So far I have finished 13 bismuth-doped crystals. The table shows their substitution energy, distance to the site's neighbours and change in volume per atom, all calculated with PET-OMAD-S in UPET.

| crystal | crystal structure | defect | substitution energy (eV) | mean distance to neighbours (Å) | change in volume (%) |
|---|---|---|---|---|---|
| LiInMo3O8 | P3m1 | Bi-doped, cell of 26 atoms | 5.37 | 2.2440 | 6.00 |
| WSiC2 | P6_3mc | Bi-doped, cell of 32 atoms | 4.10 | 2.2426 | 4.10 |
| Si5Ge7 | C2 | Bi-doped, cell of 36 atoms | 1.20 | 2.6978 | 2.10 |
| Ga3AlAs4 | Amm2 | Bi-doped, cell of 32 atoms | 1.08 | 2.6470 | 2.02 |
| Zr4HfN4 | I4/m | Bi-doped, cell of 36 atoms | 4.76 | 2.4453 | 1.65 |
| Cu3SbSe4 | Pmn2_1 | Bi-doped, cell of 32 atoms | 0.98 | 2.7385 | 1.26 |
| MgSnAsP | I2_12_12_1 | Bi-doped, cell of 32 atoms | 1.15 | 2.6972 | 1.08 |
| NiSb2 | Pnnm | Bi-doped, cell of 24 atoms | 0.31 | 2.7092 | 0.84 |
| SiGe | Cm | Bi-doped, −1% biaxial strain in the (10-10) plane, cell of 54 atoms | 1.45 | 2.6346 | 0.81 |
| CaZn2Sb2 | P-3m1 | Bi-doped, cell of 30 atoms | 2.76 | 3.2020 | 0.68 |
| SnPb3Te4 | R3m | Bi-doped, cell of 32 atoms | 0.35 | 3.1917 | 0.22 |
| Li3Pb | Fm-3m | Bi-doped, cell of 32 atoms | −0.74 | 2.8561 | 0.17 |
| Li2Cu2TeSe | P4mm | Bi-doped, cell of 24 atoms | 1.28 | 2.7669 | 0.05 |

The distance to the site's neighbours ranges from 2.2426 Å for Bi-doped WSiC2 to 3.2020 Å for Bi-doped CaZn2Sb2. I see a general tendency for a larger distance to the site's neighbours to go with a smaller change in volume per atom. The trend does not hold for Bi-doped Si5Ge7 and Bi-doped SiGe. Although the distance to the site's neighbours of Bi-doped Si5Ge7 is larger (2.6978 Å compared with 2.6346 Å), its change in volume per atom of 2.10 % is larger than the 0.81 % of Bi-doped SiGe. I see a further case with Bi-doped CaZn2Sb2 and Bi-doped Li2Cu2TeSe: Bi-doped CaZn2Sb2 has the larger distance to the site's neighbours (3.2020 Å, compared with 2.7669 Å for Bi-doped Li2Cu2TeSe), but its change in volume per atom is larger, at 0.68 % against 0.05 %.

Each defect here is neutral, and its energy assumes that atoms are exchanged with the pure elements.